**Calculated density and volume per atom for crystals of space group P-62m**

Here we look at 8 crystals of space group P-62m. Their density and volume per atom were calculated with PBE in the unnamed plane-wave code and are given in the table.

| crystal | density (g/cm³) | volume per atom (Å³) |
|---|---|---|
| CsB3N3 | 2.17 | 22.73 |
| Si2Sn | 4.83 | 20.04 |
| Li3Si2N | 1.11 | 22.69 |
| Al2Pt | 8.97 | 15.37 |
| Co2W | 13.49 | 12.38 |
| SiCl5 | 1.68 | 33.84 |
| TaN | 14.05 | 11.52 |
| TaH5 | 9.02 | 5.71 |

SiCl5 has the largest volume per atom here, 33.84 Å³, while TaH5 has the smallest volume per atom, 5.71 Å³. The density and the volume per atom mostly move in opposite directions here. Not every pair fits. CsB3N3 has a density of 2.17 g/cm³ and Li3Si2N one of 1.11 g/cm³, so the density of CsB3N3 is higher, but the volume per atom of CsB3N3 is larger: 22.73 Å³, compared with 22.69 Å³ for Li3Si2N. It may seem odd that CsB3N3 is denser than Li3Si2N while taking up more room per atom. The explanation is the mean atomic mass, which is 30 u for CsB3N3 and 15 u for Li3Si2N. Because density is this mass divided by the volume per atom, the heavier atoms decide the comparison. Taking only the 3 crystals that contain silicon, we get a mean volume per atom of 25.52 Å³. The other crystals give 13.54 Å³.